Table: Fermi velocity, density, band gap and lattice parameter a for crystals with the half-Heusler structure

For 12 crystals with the half-Heusler structure we calculated the Fermi velocity, density, band gap and lattice parameter a with WC in GPAW 26.7.0, and the results are in the table below.

| crystal | mean Fermi velocity (×10⁵ m/s) | density (g/cm³) | band gap (eV) | a (Å) |
|---|---|---|---|---|
| TaNiSi | 3.798 | 10.00 | 0.000 | 5.623 |
| TaPtSi | 2.689 | 12.67 | 0.000 | 5.961 |
| MgAuSn | 10.061 | 8.50 | 0.000 | 6.430 |
| InAuSn | 10.663 | 9.90 | 0.000 | 6.609 |
| InNiSn | 9.277 | 8.38 | 0.000 | 6.142 |
| TiCuMo | 1.878 | 6.63 | 0.000 | 5.921 |
| LiInSn | 11.307 | 5.95 | 0.000 | 6.451 |
| TiMoSi | 2.237 | 5.51 | 0.000 | 5.918 |
| InCuSn | 11.588 | 7.81 | 0.000 | 6.322 |
| MnPtSn | 5.130 | 10.65 | 0.000 | 6.127 |
| ZnAgN | 3.043 | 7.89 | 0.000 | 5.403 |
| TiAlMo | 2.262 | 5.12 | 0.000 | 6.050 |

In this table the Fermi velocity and the density do not seem to be related in any clear way. TaPtSi comes out with the highest density, at 12.67 g/cm³, while TiAlMo has the lowest density, at 5.12 g/cm³. Looking at the 3 crystals that contain molybdenum, their density averages 5.75 g/cm³. The other crystals average 9.08 g/cm³.